Here we list formation energy, bulk modulus and shear modulus for 7 crystals of space group Pnma. The calculations used PET-OMAD-S and were run in UPET 0.3.1.

```
crystal  formation energy (eV/atom)  bulk modulus (GPa)  shear modulus (GPa)
Ta2C3                         −0.20                 244                  182
MgAgN                         −0.03                 118                   48
Mg3PN                         −0.80                  92                   67
BaZrS3                        −1.89                  52                   30
LiMgP                         −0.75                  51                   40
BaZrSe3                       −1.67                  46                   26
LiMgAs                        −0.73                  46                   33
```

Among these crystals, the shear modulus of Ta2C3 is highest, at 182 GPa. The shear modulus of BaZrSe3 is lowest, at 26 GPa. As a rule of thumb, a higher bulk modulus comes with a higher shear modulus in this table. Some crystals do not follow it. Compare MgAgN and Mg3PN. MgAgN has the higher bulk modulus, 118 GPa against 92 GPa. But its shear modulus is lower, 48 GPa against 67 GPa.